### Results for crystals that contain barium: minimum direct gap and effective electron mass

In this table you will find 8 crystals that contain barium. I computed their minimum direct gap and effective electron mass with PBEsol, running SIESTA. Before these calculations, the structures had been relaxed with another method, namely HSE06.

| crystal | structure | minimum direct gap (eV) | electron mass (mₑ) |
|---|---|---|---|
| Ba2TaAlO6 | Fm-3m | 3.6 | 0.808 |
| Ba2TaAsO6 | Fm-3m | 2.3 | 0.618 |
| BaSrScBiO6 | R3 | 2.0 | 0.600 |
| Ba3SnO4 | Amm2 | 2.4 | 1.069 |
| BaSrScSbO6 | R3 | 3.6 | 0.588 |
| BaSnPbO4 | Cmc2_1 | 3.0 | 0.507 |
| BaSrScNbO6 | R3 | 2.8 | 0.636 |
| BaCaSnO4 | Cmc2_1 | 2.7 | 0.415 |

I can make out no clear relation between effective electron mass and minimum direct gap in this table.